# Results for films that contain titanium: electron affinity and minimum direct gap

Below are 8 films that contain titanium, each with its electron affinity and minimum direct gap as calculated with PBE+U in SIESTA 5.4.2. All calculations use structures relaxed beforehand with PBE.

```
crystal         crystal structure    film  electron affinity (eV)  minimum direct gap (eV)
Sr2HfTiO6(100)               I4/m   5.7 Å                   1.153                      3.8
SrTiO3(100)                I4/mcm   5.6 Å                   1.697                      3.4
Mg2Ti3O8(100)                C2/m   4.9 Å                   1.987                      3.3
HfTiO4(100)                 I-4m2   3.9 Å                   2.983                      4.2
ZrTiO4(100)                Pmn2_1   7.9 Å                   3.142                      3.9
MgTiO3(100)                  C2/m  19.0 Å                   3.710                      3.8
TiZnO3(010)                Pna2_1   7.6 Å                   3.809                      3.2
TiGe2O6(001)                   C2  17.6 Å                   4.146                      3.9
```

TiZnO3(010) marks the lower end of the minimum direct gap values with 3.2 eV, and HfTiO4(100) the upper end with 4.2 eV. The electron affinity does not follow the minimum direct gap in any clear way here.